## Films with (100) faces and their surface energy and mean nearest-neighbour distance

For 14 films with (100) faces I have computed the surface energy and mean nearest-neighbour distance with PET-OMat-S, using UPET 0.3.1. The results are collected in the table below.

| crystal | crystal structure | film | surface energy (J/m²) | mean nearest-neighbour distance (Å) |
|---|---|---|---|---|
| ZrHfN(100) | Pmn2_1 | 8.2 Å | 2.1 | 2.151 |
| NaAg4Br5(100) | C2/m | 6.0 Å | 0.2 | 2.655 |
| Ti5MoN6(100) | C2/m | 13.4 Å | 2.4 | 2.075 |
| CeFeCoP2(100) | I-4m2 | 5.6 Å | 1.7 | 2.335 |
| Zr3Si2(100) | P4/mbm | 7.1 Å | 2.1 | 2.620 |
| SiO2(100) | I4_1/amd | 3.5 Å | 0.8 | 1.692 |
| NbVN2(100) | Imm2 | 4.3 Å | 2.7 | 2.023 |
| GaNi2As(100) | Pmn2_1 | 3.5 Å | 0.9 | 2.327 |
| Mn2AlB2(100) | Cmmm | 5.7 Å | 3.0 | 2.001 |
| NbW8(100) | I4/mmm | 19.0 Å | 3.9 | 2.709 |
| Al3AsP2(100) | I-4m2 | 7.9 Å | 0.8 | 2.368 |
| Ni2CuSn(100) | Ama2 | 4.2 Å | 1.2 | 2.516 |
| Nb3Ga2(100) | P4/mbm | 6.9 Å | 2.4 | 2.627 |
| CuAgAs2S2(100) | Pmn2_1 | 5.7 Å | 0.3 | 2.274 |

The highest surface energy in the table belongs to NbW8(100) and the lowest to NaAg4Br5(100). For these crystals, mean nearest-neighbour distance and surface energy seem to vary independently of one another.